Calculated gap between filled and empty levels, distance to the site's neighbours and substitution energy of nickel-doped crystals that contain oxygen

The table below gives the gap between filled and empty levels, distance to the site's neighbours and substitution energy of 13 nickel-doped crystals that contain oxygen, as calculated with PBEsol in VASP.

| crystal | crystal structure | defect | gap between filled and empty levels (eV) | mean distance to neighbours (Å) | substitution energy (eV) |
|---|---|---|---|---|---|
| MgZn2O3 | P6_3mc | Ni-doped, cell of 36 atoms | 0.00 | 1.958 | 2.546 |
| Ag2O | Cmme | Ni-doped, +1.6% biaxial strain in the (110) plane, cell of 24 atoms | 0.00 | 1.775 | 0.029 |
| La2AlFeO6 | R-3 | Ni-doped, cell of 40 atoms | 0.00 | 2.001 | 0.817 |
| MgZnO2 | P3m1 | Ni-doped, cell of 36 atoms | 0.00 | 1.965 | 2.557 |
| Li2TaNbO6 | R3 | Ni-doped, cell of 40 atoms | 0.00 | 2.118 | 4.139 |
| ZnGa4CdO8 | F-43m | Ni-doped, cell of 28 atoms | 0.00 | 1.974 | 3.126 |
| Li3AlGa2O6 | C2/m | Ni-doped, cell of 48 atoms | 0.06 | 2.187 | 4.822 |
| BaSrTi2O6 | P4mm | Ni-doped, cell of 40 atoms | 0.18 | 1.921 | 8.337 |
| CoH4Cl2O2 | C2/m | Ni-doped, cell of 36 atoms | 0.26 | 1.985 | −0.071 |
| Sr3HfTi2O9 | Cmmm | Ni-doped, cell of 30 atoms | 0.48 | 1.901 | 8.062 |
| Ba2TiSnO6 | Fm-3m | Ni-doped, cell of 40 atoms | 0.59 | 1.940 | 9.013 |
| Sr2HfTiO6 | I4/m | Ni-doped, cell of 40 atoms | 0.69 | 1.903 | 8.063 |
| ZrO2 | P2_1/c | Ni-doped, cell of 24 atoms | 0.94 | 2.084 | 10.175 |

Crystals with a larger gap between filled and empty levels tend, on the whole, to have a higher substitution energy as well. The tendency does not hold for Ni-doped CoH4Cl2O2 and Ni-doped Li2TaNbO6. With a gap between filled and empty levels of 0.26 eV, Ni-doped CoH4Cl2O2 lies above Ni-doped Li2TaNbO6 at 0.00 eV, yet the substitution energy of Ni-doped CoH4Cl2O2 is lower, with −0.071 eV against 4.139 eV. Taking separately the 4 crystals that contain titanium, one obtains a mean gap between filled and empty levels of 0.48 eV. The remaining crystals give 0.14 eV.